We use Elk 10.4.9 to calculate, with PBE, the Fermi velocity and density of states near the Fermi level of 20 crystals of the CsCl type. The table collects the results. The calculations start from crystal structures that PBEsol has already relaxed. The formula gives the mean atomic mass directly, independent of the calculations.

| crystal | mean Fermi velocity (×10⁵ m/s) | DOS within 0.2 eV of the Fermi level (states/eV per atom) | mean atomic mass (u) |
|---|---|---|---|
| LaHg | 3.6 | 1.4 | 169.8 |
| GdMn | 3.3 | 1.2 | 106.1 |
| YAu | 6.1 | 0.6 | 142.9 |
| ZnCu | 13.5 | 0.2 | 64.5 |
| TiCo | 3.4 | 1.0 | 53.4 |
| CoAg | 3.0 | 1.1 | 83.4 |
| ZnAg | 14.2 | 0.2 | 86.6 |
| ZnAu | 15.3 | 0.2 | 131.2 |
| BePd | 6.0 | 0.4 | 57.7 |
| CaMn | 2.9 | 1.2 | 47.5 |
| AlCu | 8.9 | 0.3 | 45.3 |
| BaHg | 6.8 | 0.7 | 169.0 |
| CaHg | 7.9 | 0.6 | 120.3 |
| VMn | 5.3 | 0.3 | 52.9 |
| SrCd | 5.8 | 0.7 | 100.0 |
| CoCu | 3.2 | 0.8 | 61.2 |
| HfRu | 6.6 | 0.2 | 139.8 |
| NbW | 8.4 | 0.6 | 138.4 |
| HfPt | 6.5 | 0.8 | 186.8 |
| NiSi | 7.0 | 0.3 | 43.4 |

Crystals with a higher Fermi velocity mostly have a lower density of states near the Fermi level. Compare BaHg and VMn. The Fermi velocity of BaHg is higher, 6.8 ×10⁵ m/s against 5.3 ×10⁵ m/s, but its density of states near the Fermi level is higher: 0.7 states/eV per atom against 0.3 states/eV per atom.